The following 8 point defects in crystals that contain sulfur were calculated with HSE06 in the unnamed code. The table gives their gap between filled and empty levels, distance to the site's neighbours and change in volume per atom.

<table>
<tr><th>crystal</th><th>crystal structure</th><th>defect</th><th>gap between filled and empty levels (eV)</th><th>mean distance to neighbours (Å)</th><th>change in volume (%)</th></tr>
<tr><td>ZnS</td><td>P6_3mc</td><td>6.25% Sn</td><td>1.562</td><td>2.694</td><td>3.37</td></tr>
<tr><td>PbS</td><td>rock salt</td><td>Sn-doped, cell of 32 atoms</td><td>0.000</td><td>3.079</td><td>0.80</td></tr>
<tr><td>AgCSN</td><td>Pnnm</td><td>6.25% Se</td><td>3.379</td><td>1.815</td><td>0.64</td></tr>
<tr><td>Pb7Se2S5</td><td>P-1</td><td>Al-doped, cell of 28 atoms</td><td>0.000</td><td>2.762</td><td>-0.30</td></tr>
<tr><td>MgPb5Se4S2</td><td>C2/m</td><td>In-doped, cell of 48 atoms</td><td>0.000</td><td>3.014</td><td>-0.51</td></tr>
<tr><td>Ag2HgSiSe2S2</td><td>C2</td><td>O-doped, cell of 32 atoms</td><td>1.192</td><td>1.584</td><td>-1.70</td></tr>
<tr><td>In2Ag2Se3S</td><td>C2</td><td>Zn-doped, cell of 32 atoms</td><td>0.000</td><td>2.446</td><td>-1.87</td></tr>
<tr><td>SnS2</td><td>Fd-3m</td><td>25% Si</td><td>1.756</td><td>2.339</td><td>-5.97</td></tr>
</table>

A mean gap between filled and empty levels of 0.000 eV is found for the 3 crystals that contain lead. The other crystals average 1.578 eV. The distance to the site's neighbours mostly decreases as the gap between filled and empty levels increases, with some exceptions. One exception is SnS2 with 25% Si compared with O-doped Ag2HgSiSe2S2. Its gap between filled and empty levels of 1.756 eV exceeds the 1.192 eV of O-doped Ag2HgSiSe2S2, while its distance to the site's neighbours of 2.339 Å is larger than the 1.584 Å of O-doped Ag2HgSiSe2S2.